### Density of states near the Fermi level and work function: results for films that contain copper

This table covers 10 films that contain copper. Listed are density of states near the Fermi level and work function, calculated at the PBE+D3(BJ) level with CP2K 2026.2. All structures had been relaxed with PBEsol before these calculations.

| crystal | crystal structure | film | DOS within 0.2 eV of the Fermi level (states/eV per atom) | work function (eV) |
|---|---|---|---|---|
| LaCu2(10-11) | P6/mmm | 10.5 Å | 0.8 | 2.55 |
| LuInCu2(110) | Heusler | 4.6 Å | 0.5 | 3.55 |
| LaCu2Sn2(100) | P4/nmm | 8.9 Å | 0.5 | 3.99 |
| Al3Cu2(010) | C2/m | 17.5 Å | 0.3 | 4.15 |
| CuAu5Sn6(10-10) | P-3m1 | 3.7 Å | 0.6 | 4.38 |
| Cu2AgAuSn2(100) | I4mm | 8.2 Å | 0.4 | 4.39 |
| CuAuSn2(010) | Imm2 | 5.2 Å | 0.6 | 4.41 |
| Cu3Sn(100) | Pmmn | 6.4 Å | 0.4 | 4.61 |
| CuO(101) | P4_2/mmc | 7.6 Å | 0.7 | 5.42 |
| ZnCuSe2(11-20) | R3m | 5.8 Å | 0.9 | 5.60 |

Values of density of states near the Fermi level range from 0.3 states/eV per atom for Al3Cu2(010) to 0.9 states/eV per atom for ZnCuSe2(11-20). Knowing density of states near the Fermi level gives no clear indication of work function for these crystals.